### Properties of crystals of space group C222_1: bulk modulus, lattice parameter c and longitudinal speed of sound

The table lists the bulk modulus, lattice parameter c and longitudinal speed of sound of 9 crystals of space group C222_1, as calculated with PET-OMAD-S in UPET. The mean atomic mass is derived from the chemical formula rather than from the calculations.

| crystal | bulk modulus (GPa) | c (Å) | mean atomic mass (u) | longitudinal speed of sound (km/s) |
|---|---|---|---|---|
| AlGa2In2Sb5 | 44.07 | 6.27 | 100.49 | 3.7 |
| MgZnCdS3 | 63.14 | 5.59 | 49.71 | 4.9 |
| Si4GeSn | 72.79 | 5.65 | 50.61 | 5.8 |
| Ga2CuPSeS | 76.61 | 5.42 | 57.50 | 5.1 |
| AlGa2AsPN | 97.88 | 5.17 | 47.72 | 6.2 |
| Si4GeC | 111.29 | 5.08 | 32.83 | 7.9 |
| Si3GeC2 | 148.22 | 4.73 | 30.15 | 8.9 |
| AlGa2In2N5 | 160.90 | 4.66 | 46.61 | 6.5 |
| TiTaSiC3 | 193.41 | 4.65 | 48.82 | 6.6 |

Of the listed crystals, Si3GeC2 has the highest longitudinal speed of sound, at 8.9 km/s, and AlGa2In2Sb5 the lowest, at 3.7 km/s. Crystals with a higher mean atomic mass mostly have a lower longitudinal speed of sound. One exception is given by Si4GeSn and MgZnCdS3, with values of mean atomic mass of 50.61 u and 49.71 u and values of longitudinal speed of sound of 5.8 km/s and 4.9 km/s. Here the crystal with the higher mean atomic mass, Si4GeSn, has the higher longitudinal speed of sound.